**Overview of minimum direct gap and maximum zone-centre phonon frequency without LO shift for crystals that contain aluminium**

For 8 crystals that contain aluminium, the table lists minimum direct gap and maximum zone-centre phonon frequency without LO shift. These are calculated values, obtained with vdW-DF-C09 in SIESTA.

```
crystal	structure	minimum direct gap (eV)	max. phonon at Γ, no LO shift (cm⁻¹)
Ba2TaAlO6	Fm-3m	3.574	781
AlGa2P3	Imm2	1.965	436
AlP	wurtzite	2.387	435
AlPSe4	I-4	1.485	409
AlGaSe5	I-4	1.711	368
AlAs	zinc blende	1.979	360
Ga3AlAs4	P-43m	0.660	356
AlSb	zinc blende	1.480	319
```

Broadly, the higher the maximum zone-centre phonon frequency without LO shift, the larger the minimum direct gap, though the rule is not strict. There are exceptions, such as AlPSe4 compared with AlAs. The maximum zone-centre phonon frequency without LO shift is higher for AlPSe4, at 409 cm⁻¹ rather than 360 cm⁻¹, and yet the minimum direct gap is smaller, at 1.485 eV rather than 1.979 eV. Compare AlAs and Ga3AlAs4: nearly equal in maximum zone-centre phonon frequency without LO shift (360 cm⁻¹, 356 cm⁻¹), yet clearly apart in minimum direct gap (1.979 eV, 0.660 eV).